**Effective electron mass and band gap across a set of crystals that contain chlorine**

For 9 crystals that contain chlorine the table gives effective electron mass and band gap. The numbers were calculated with GLLB-SC, run in GPAW. The atoms sit where a prior PBEsol relaxation put them. The mean atomic mass is not a calculated result. It follows directly from the formula.

```
crystal     structure  electron mass (mₑ)  band gap (eV)  mean atomic mass (u)
CsCu2Cl3         Cmcm                0.49          4.717                  61.1
TlPbBrCl2        Pmma                0.54          3.897                 112.5
Ca2AsCl          P3m1                0.73          3.576                  47.6
Mg6P3BrCl2        R32                0.36          3.236                  32.5
Ca2BiCl          P3m1                0.31          2.387                  81.1
Mg6P3Br2Cl        R32                0.34          3.047                  36.2
BeCdNCl          P3m1                0.27          1.606                  42.7
NaAgCl2         P-3m1                0.47          3.462                  50.4
LiAg2BrCl2       P3m1                0.33          3.621                  62.2
```

On the whole, the crystals with a larger band gap are also the ones with a larger effective electron mass. CsCu2Cl3 breaks this: its band gap is larger than that of Ca2AsCl, 4.717 eV against 3.576 eV, yet its effective electron mass is smaller, 0.49 mₑ against 0.73 mₑ. A further case that does not fit is LiAg2BrCl2 against Mg6P3BrCl2. Here LiAg2BrCl2 has the larger band gap, 3.621 eV to 3.236 eV, but its effective electron mass is smaller, 0.33 mₑ to 0.36 mₑ. The band gap barely separates Ca2AsCl (3.576 eV) from LiAg2BrCl2 (3.621 eV). The effective electron mass does: 0.73 mₑ against 0.33 mₑ. Looking at band gap, the range runs from 1.606 eV for BeCdNCl up to 4.717 eV for CsCu2Cl3.

Keep in mind that these calculations say nothing about whether each crystal can be made. Some are known only on paper.